### Point defects in crystals that contain antimony: outward shift of the neighbours, defect formation energy and maximum shift of a host atom

The table lists the outward shift of the neighbours, defect formation energy and maximum shift of a host atom of 15 point defects in crystals that contain antimony. We calculate all values with PET-OMat-S+D3(BJ) in UPET 0.3.1.

```
crystal,crystal structure,defect,mean outward shift of neighbours (Å),defect formation energy (eV),max. shift of a host atom (Å)
ScSb3Te6,R3m,"Te vacancy (site 3 of 6), cell of 29 atoms",0.34,2.8,0.35
NbFeSb,half-Heusler,"Fe vacancy, cell of 23 atoms",-0.06,2.6,0.09
Al3In2SbAs4,R3m,"Al-on-As antisite (site 3 of 4), cell of 30 atoms",0.03,2.5,0.28
AlIn3SbP3,Amm2,"Al-on-Sb antisite, cell of 32 atoms",-0.07,2.2,0.17
InSb,zinc blende,"Sb vacancy, cell of 31 atoms",-0.41,2.1,0.59
NaSbTe2,R-3m,"Te vacancy, cell of 27 atoms",-0.12,2.0,0.43
Ga5InSbAs5,P3m1,"As-on-Ga antisite (site 5 of 5), cell of 36 atoms",0.11,1.8,0.15
Sb2TeSeS,R3m,"S-on-Sb antisite (6-fold site), cell of 35 atoms",-0.04,1.7,0.30
Sb4Te5Se,R-3m,"Sb vacancy (next to 3 Se and 3 Te), cell of 29 atoms",-0.04,1.5,0.24
SbSeI,Pnma,"Se-on-I antisite, cell of 24 atoms",-0.28,1.3,0.28
Sb4AsTe4Br,–,"Sb vacancy (site 4 of 4), sheet, cell of 19 atoms",-0.39,1.0,2.13
Sb2S3,R-3m,"S-on-Sb antisite, +1.5% biaxial strain in the (0001) plane, cell of 35 atoms",0.07,1.0,0.16
Bi2SbTe3,P3m1,"Sb vacancy (site 2 of 2), cell of 35 atoms",0.00,0.9,0.17
Y4Bi3Sb,Pm-3m,"Bi-on-Sb antisite, cell of 32 atoms",0.03,0.5,0.03
In2SbP,P3m1,"Sb-on-P antisite, cell of 36 atoms",0.20,0.1,0.24
```

Sorting the crystals by defect formation energy does not bring the maximum shift of a host atom into any clear order. The highest defect formation energy we find is that of the Te vacancy in ScSb3Te6, 2.8 eV, and the lowest defect formation energy is that of the Sb-on-P antisite in In2SbP, 0.1 eV.

The defects are neutral, and their energies are for atoms exchanged with the pure elements.